Computed maximum zone-centre phonon frequency without LO shift and Poisson's ratio across crystals of space group R3m

We report the maximum zone-centre phonon frequency without LO shift and Poisson's ratio of 6 crystals of space group R3m, calculated at the SevenNet-l3i5 level with SevenNet.

| crystal | max. phonon at Γ, no LO shift (cm⁻¹) | Poisson's ratio |
|---|---|---|
| In4BiAsP2 | 313.5 | 0.30 |
| HfMoCN | 613.5 | 0.38 |
| GaIn3Sb2P2 | 312.1 | 0.31 |
| HgSiSnO | 546.8 | 0.37 |
| In2SbP | 295.9 | 0.31 |
| HfCrCN | 625.5 | 0.38 |

A higher Poisson's ratio mostly goes with a higher maximum zone-centre phonon frequency without LO shift, though not in every case. This does not hold for In2SbP and In4BiAsP2: In2SbP has the higher Poisson's ratio (0.31 against 0.30), but its maximum zone-centre phonon frequency without LO shift is lower (295.9 cm⁻¹ against 313.5 cm⁻¹). The 3 crystals that contain indium have a mean Poisson's ratio of 0.31, the others 0.38.